For 15 point defects in crystals that contain silicon we compute the substitution energy and change in volume per atom with PBEsol, using Quantum ESPRESSO, and collect the results in the table below.

```
crystal    crystal structure                                                               defect  substitution energy (eV)  change in volume (%)
TiSi3O8                 Immm                                           As-doped, cell of 36 atoms                       9.6                19.380
CaLi2SiO4              I-42m                                           Ge-doped, cell of 32 atoms                       3.6                 1.552
Y2Si2O7               P2_1/m                                           Al-doped, cell of 44 atoms                       3.0                 0.572
WSi2                    Immm  In-doped, −0.5% biaxial strain in the (100) plane, cell of 27 atoms                       2.7                 1.268
CoSi2               fluorite                                           Au-doped, cell of 24 atoms                       1.9                 4.079
SiGeO4               P-42_1m                                           Ga-doped, cell of 24 atoms                       1.2                 1.009
ZrHfSi2S2               P4mm                                           Ti-doped, cell of 24 atoms                       0.9                −1.438
RuSi                   P2_13                                           Ga-doped, cell of 32 atoms                       0.9                 0.497
Si2Ge                   P3m1                                           As-doped, cell of 24 atoms                       0.5                 0.203
Ru4Si3Ge                  R3                                           Co-doped, cell of 32 atoms                       0.4                −0.839
TiSi2                   Cmcm                                           Al-doped, cell of 30 atoms                       0.2                 0.527
SiGe3                 P6_3mc                                           Ga-doped, cell of 32 atoms                       0.1                −0.067
HfCoSi          half-Heusler                                            W-doped, cell of 24 atoms                       0.0                −1.796
BaAlSi                 P-6m2                                           Sr-doped, cell of 24 atoms                       0.0                −1.205
Si3C                   P-4m2                                           Al-doped, cell of 32 atoms                      −0.8                −1.675
```

On the whole, the change in volume per atom grows with the substitution energy, although the trend admits exceptions. Ti-doped ZrHfSi2S2 and Al-doped TiSi2 depart from the trend. With a substitution energy of 0.9 eV, Ti-doped ZrHfSi2S2 exceeds Al-doped TiSi2 (0.2 eV), yet the change in volume per atom of Ti-doped ZrHfSi2S2, −1.438 %, is smaller than that of Al-doped TiSi2, 0.527 %. The substitution energy spans a range from −0.8 eV for Al-doped Si3C to 9.6 eV for As-doped TiSi3O8. A mean substitution energy of 4.3 eV characterizes the 4 crystals that contain oxygen, compared with 0.6 eV for the others.

Throughout, the defects are neutral, and the pure elements serve as the reference for the atoms that are exchanged.